Crystals of three elements: Young's modulus, formation energy and mean nearest-neighbour distance

Below are Young's modulus, formation energy and mean nearest-neighbour distance of 6 crystals of three elements. None of the values is measured. They were computed in the unnamed code with r2SCAN+rVV10.

```
crystal    structure  Young's modulus (GPa)  formation energy (eV/atom)  mean nearest-neighbour distance (Å)
Ge3Sn5Te4         Cm                     39                      0.0263                                 2.67
Lu2Zr2O7       Fd-3m                    249                     -3.7699                                 2.12
HfTiCl8           P2                     22                     -2.0343                                 2.31
WMo2O9          Cmmm                    286                     -2.0711                                 1.89
Ga2TeSe       P6_3mc                     45                     -0.5130                                 2.50
MgSiO3           R3c                    391                     -2.9215                                 1.80
```

- At the top of the Young's modulus range is MgSiO3, with 391 GPa. At the bottom is HfTiCl8, with 22 GPa.
- Sorting by mean nearest-neighbour distance roughly reverses the order by Young's modulus. The crystals with a larger mean nearest-neighbour distance mostly show a lower Young's modulus.
- Compare Ge3Sn5Te4 with HfTiCl8. The mean nearest-neighbour distance of Ge3Sn5Te4 is larger, at 2.67 Å against 2.31 Å. The Young's modulus of Ge3Sn5Te4 is higher, at 39 GPa against 22 GPa. This breaks the trend.
- Split the table by whether the crystals contain oxygen. The 3 that do average 309 GPa in Young's modulus. The rest average 35 GPa.